Listed below are 16 crystals that contain manganese together with their maximum atomic spin moment and band gap. These values were obtained from calculations with HSEsol performed in VASP. These calculations were performed on structures relaxed in advance with PBE. The mean atomic mass required no calculation of the crystal and was obtained from the formula alone.

```
crystal     structure  max. spin moment of an atom (μB)  band gap (eV)  mean atomic mass (u)
MnCd4Te5         Imm2                              4.47           1.29                114.26
MnZnCd2Te4         Cm                              4.50           1.44                106.94
MnAl2Te4        I-42m                              4.43           1.87                 88.47
MgMn2Te3        P-3m1                              4.46           1.56                 86.16
MgMnTe2        Pmn2_1                              4.51           2.28                 83.61
Mn2PI           P-6m2                              4.38           0.00                 66.94
Ba2HfMnO6      P4/mmm                              3.10           0.00                 60.41
MnZnSb2O7          C2                              4.57           1.57                 43.26
Sr2MnO4        I4/mmm                              2.93           2.03                 42.02
MnCr2S4        spinel                              4.41           1.92                 41.02
KMnS2            C2/c                              2.08           0.65                 39.54
MnZnCo2F8          Pm                              4.64           4.19                 32.51
Mn2ZnCoF8        P2/m                              4.65           4.02                 32.18
Mn3ZnF8          P2/m                              4.65           3.59                 31.85
Ti2MnNiO6          R3                              4.50           2.64                 30.54
MnH4Cl2O2        C2/m                              4.58           4.89                 17.99
```

Crystals with a larger band gap generally also had a larger maximum atomic spin moment. This did not hold for Sr2MnO4 and MnCd4Te5. The band gap of Sr2MnO4, 2.03 eV, exceeded that of MnCd4Te5, 1.29 eV, but the maximum atomic spin moment of Sr2MnO4 was smaller, at 2.93 μB against 4.47 μB.